Computed band gaps: crystals of space group C2/c

For 10 crystals of space group C2/c, band gaps were calculated with HSE06 in VASP and are tabulated below. All crystal structures had been relaxed with r2SCAN before these calculations. Unlike the other columns, the mean atomic mass follows from the formula alone.

| crystal | mean atomic mass (u) | band gap (eV) |
|---|---|---|
| VPO5 | 23.1 | 2.291 |
| Al2Ge2O7 | 28.3 | 5.621 |
| Sc2Al2InN5 | 32.9 | 2.801 |
| Li7VAs4 | 33.3 | 1.716 |
| Li7NbAs4 | 36.8 | 2.009 |
| Li7TaAs4 | 44.1 | 2.140 |
| YWN3 | 63.0 | 3.371 |
| Ta2O5 | 63.1 | 4.641 |
| HfPt2SnS8 | 78.7 | 1.745 |
| Hf2N2O | 80.2 | 3.227 |

Sorting by the band gap gives no clear trend in the mean atomic mass. For the 4 entries that contain oxygen, the mean band gap comes to 3.945 eV, compared with 2.297 eV for the rest. Although Li7VAs4 and HfPt2SnS8 nearly match in band gap (1.716 eV against 1.745 eV), their mean atomic masses are clearly apart, 33.3 u against 78.7 u. The band gap grows steadily down the group (Li7VAs4 1.716 eV, Li7NbAs4 2.009 eV, Li7TaAs4 2.140 eV).